This table presents the density of states near the Fermi level and lattice parameter a of 6 crystals of space group P3m1 that contain selenium. The values were computed with r2SCAN+rVV10 using VASP.

```
crystal     DOS within 0.2 eV of the Fermi level (states/eV per atom)  a (Å)
Sn3TeSe5                                                         0.12  3.864
TaPt2Se4S2                                                       0.26  3.597
ZrWSe2S2                                                         0.29  3.520
TiTeSe                                                           0.36  3.664
NbWSeS3                                                          0.44  3.291
NbMoTeSe3                                                        0.53  3.438
```

Among the crystals in the table, Sn3TeSe5 has the largest lattice parameter a, at 3.864 Å, while NbWSeS3 has the smallest, at 3.291 Å. A larger lattice parameter a is usually accompanied by a lower density of states near the Fermi level in this table. Not every crystal fits. TiTeSe has a larger lattice parameter a than TaPt2Se4S2 (3.664 Å against 3.597 Å), but a higher density of states near the Fermi level (0.36 states/eV per atom against 0.26 states/eV per atom). The 3 crystals that contain sulfur have a mean lattice parameter a of 3.469 Å, compared with 3.655 Å for the others.

Not every crystal considered here is necessarily one that can be made, because calculations of this kind do not show this, and some exist only on paper.